**Table of band gap, formation energy and volume per atom for crystals of four elements**

Using VASP, the band gap, formation energy and volume per atom of 10 crystals of four elements were calculated with SOGGA11. The results are tabulated below.

```
crystal            band gap (eV)  formation energy (eV/atom)  volume per atom (Å³)
HfWSiC (R3m)                0.00                     -0.4554                  14.7
CoPt2W2Si4 (P3m1)           0.00                     -0.0588                  16.1
Ba2Al3GaO8 (P3)             4.71                     -2.5173                  16.0
Cd2SiSnP4 (I-4)             1.19                     -0.1519                  23.5
Mg2AlAgS4 (Aem2)            1.75                     -0.9724                  22.7
CoNi2W2Si4 (P3m1)           0.00                     -0.0093                  14.6
ZrWSiC (R3m)                0.00                     -0.4825                  14.9
CaAlBiO (P6_3mc)            1.00                     -1.4081                  23.7
CoPd2W2Si4 (P3m1)           0.00                      0.0879                  15.6
CaAlSbO (P6_3mc)            1.30                     -1.5180                  22.7
```

CoPd2W2Si4 shows the highest formation energy of the table and Ba2Al3GaO8 the lowest. Where the band gap is larger, the formation energy is usually lower. An exception is seen for Cd2SiSnP4 and ZrWSiC: Cd2SiSnP4 has the larger band gap of the two (1.19 eV against 0.00 eV), yet its formation energy is higher (-0.1519 eV/atom against -0.4825 eV/atom). Averaged over the 3 crystals that contain oxygen, the formation energy is -1.8145 eV/atom. The remaining crystals average -0.2918 eV/atom. No monotonic trend in formation energy is found down the group in the series CoNi2W2Si4 -0.0093 eV/atom, CoPd2W2Si4 0.0879 eV/atom, CoPt2W2Si4 -0.0588 eV/atom, in which only one element is varied.